### Calculated minimum direct gap and mean nearest-neighbour distance for crystals that contain mercury

We calculated minimum direct gap and mean nearest-neighbour distance for 7 crystals that contain mercury with PBE in Quantum ESPRESSO, and the results are collected in the table below.

```
crystal             minimum direct gap (eV)  mean nearest-neighbour distance (Å)
HgAs2O6 (P-31m)                         1.0                                 1.94
ZrTa2HgO8 (Cm)                          1.7                                 1.99
ZrHgN2 (R-3m)                           0.9                                 2.32
AgHgAsS3 (Cc)                           1.3                                 2.37
Hg4GeS6 (Cc)                            0.3                                 2.41
ZnHgS2 (P6_3mc)                         0.4                                 2.42
Mg2Zn3Hg3S8 (P3m1)                      0.4                                 2.44
```

In most cases a larger mean nearest-neighbour distance goes along with a smaller minimum direct gap. The trend breaks for Mg2Zn3Hg3S8 and Hg4GeS6. With 2.44 Å against 2.41 Å, the mean nearest-neighbour distance of Mg2Zn3Hg3S8 is larger, while its minimum direct gap of 0.4 eV is larger than the 0.3 eV of Hg4GeS6. Of all the crystals listed, ZrTa2HgO8 has the largest minimum direct gap (1.7 eV) and Hg4GeS6 the smallest (0.3 eV).